The table below lists the electron affinity and ionisation energy of 6 films that contain aluminium, all calculated with PBEsol in CP2K 2026.2. The atomic positions and cell shapes were taken from a relaxation with LDA.

```
crystal,crystal structure,film,electron affinity (eV),ionisation energy (eV)
Al3As2P(100),I-4m2,5.9 Å,5.310,5.53
Al3GaAsP3(11-20),R3m,5.8 Å,5.184,5.46
Al3Sb2As(010),Imm2,6.3 Å,5.050,5.10
Al2Ga2As3P(11-20),R3m,9.8 Å,4.416,5.09
AlGa4P5(11-20),R3m,7.6 Å,4.386,5.49
YScAlN3(11-20),P3m1,6.3 Å,2.064,3.37
```

There is a clear tendency here: where the ionisation energy is higher, the electron affinity is usually larger too. Compare AlGa4P5(11-20) and Al3Sb2As(010). AlGa4P5(11-20) has the higher ionisation energy, 5.49 eV against 5.10 eV. But its electron affinity, 4.386 eV, is smaller than the 5.050 eV of Al3Sb2As(010).

Reading down the ionisation energy column, Al3As2P(100) has the highest value at 5.53 eV, and YScAlN3(11-20) has the lowest at 3.37 eV. If we pick out the 3 crystals that contain gallium, their mean ionisation energy is 5.35 eV, compared with 4.67 eV for the remaining ones.